Point defects in crystals that contain niobium compared by density of states near the Fermi level and maximum shift of a host atom

The table lists the density of states near the Fermi level and maximum shift of a host atom of 14 point defects in crystals that contain niobium, calculated with r2SCAN in VASP.

```
crystal     crystal structure                                                       defect  DOS within 0.4 eV of the Fermi level (states/eV per atom)  max. shift of a host atom (Å)
TaNb2CN2                 P3m1            Ta-on-Nb antisite (next to 6 N), cell of 24 atoms                                                      0.378                           0.01
NbN                   WC type                                  N vacancy, cell of 35 atoms                                                      0.223                           0.02
Nb3Al                   Pm-3n                                 Al vacancy, cell of 31 atoms                                                      1.211                           0.02
ZrNb3B8                P6/mmm                    B vacancy (site 1 of 2), cell of 23 atoms                                                      0.230                           0.04
ZrNbCN                    R3m                            N-on-C antisite, cell of 28 atoms                                                      0.323                           0.05
TiNbAl5Cu              P4/mmm                          Al-on-Ti antisite, cell of 32 atoms                                                      0.487                           0.06
TaNb3C4                 Pm-3m                                 Nb vacancy, cell of 31 atoms                                                      0.329                           0.07
ZrHf4NbN6                P3m1            Nb-on-Hf antisite (site 3 of 4), cell of 36 atoms                                                      0.278                           0.09
Ti3NbC2                  Imm2                   Ti vacancy (site 1 of 3), cell of 23 atoms                                                      0.545                           0.11
Ti4Nb3Al9              P4/mmm  Nb-on-Al antisite (next to 8 Al and 4 Ti), cell of 32 atoms                                                      0.566                           0.11
TiTaNbC3                 I4mm    C vacancy (next to 1 Nb, 1 Ta and 4 Ti), cell of 29 atoms                                                      0.321                           0.16
TaNbN2                     Cm                   Ta vacancy (site 1 of 2), cell of 23 atoms                                                      0.194                           0.17
NbB2                   P6/mmm                             C interstitial, cell of 25 atoms                                                      0.282                           0.19
Zr3Hf2NbN6               P2/m                             O interstitial, cell of 25 atoms                                                      0.267                           0.43
```

Of all the entries, the O interstitial in Zr3Hf2NbN6 has the largest maximum shift of a host atom, at 0.43 Å. The smallest is that of the Ta-on-Nb antisite in TaNb2CN2, at 0.01 Å. No consistent trend connects the maximum shift of a host atom with the density of states near the Fermi level in the table.